# The formation energy, band gap, volume per atom and density of crystals that contain selenium

In the following table I have gathered the formation energy, band gap, volume per atom and density of 10 crystals that contain selenium, which were obtained from r2SCAN calculations carried out in VASP.

<table>
<tr><th>crystal</th><th>formation energy (eV/atom)</th><th>band gap (eV)</th><th>volume per atom (Å³)</th><th>density (g/cm³)</th></tr>
<tr><td>Cu3AgP4Se4 (Pm)</td><td>−0.151</td><td>0.00</td><td>20.15</td><td>5.1</td></tr>
<tr><td>Ge3Se2S (Immm)</td><td>−0.134</td><td>0.00</td><td>21.30</td><td>5.3</td></tr>
<tr><td>HfTiSe4 (Pc)</td><td>−1.204</td><td>0.48</td><td>21.67</td><td>6.9</td></tr>
<tr><td>Fe2TeSe6 (P4_2/mnm)</td><td>−0.007</td><td>0.00</td><td>23.31</td><td>5.6</td></tr>
<tr><td>Cd4TeSe2S (Pmmm)</td><td>−0.575</td><td>0.00</td><td>23.65</td><td>6.7</td></tr>
<tr><td>NaGaTeSe (P4mm)</td><td>−0.392</td><td>0.00</td><td>24.62</td><td>5.0</td></tr>
<tr><td>CuAgHgGeSe4 (Ama2)</td><td>−0.191</td><td>0.00</td><td>25.15</td><td>6.3</td></tr>
<tr><td>Zn2CdHg5Se4S4 (Amm2)</td><td>−0.439</td><td>0.18</td><td>25.90</td><td>6.8</td></tr>
<tr><td>ZnHgSe2 (P-4m2)</td><td>−0.524</td><td>0.27</td><td>26.00</td><td>6.8</td></tr>
<tr><td>SnSe2 (Fd-3m)</td><td>−0.418</td><td>0.65</td><td>27.25</td><td>5.6</td></tr>
</table>

The density and the formation energy appear to be inversely linked, since a higher density generally comes with a lower formation energy in this set. An example that breaks the trend is Fe2TeSe6, whose density of 5.6 g/cm³ is higher than the 5.0 g/cm³ of NaGaTeSe, but whose formation energy of −0.007 eV/atom is higher than the −0.392 eV/atom of NaGaTeSe. The density ranges from 5.0 g/cm³ for NaGaTeSe, which has the lowest density, up to 6.9 g/cm³ for HfTiSe4, which has the highest density.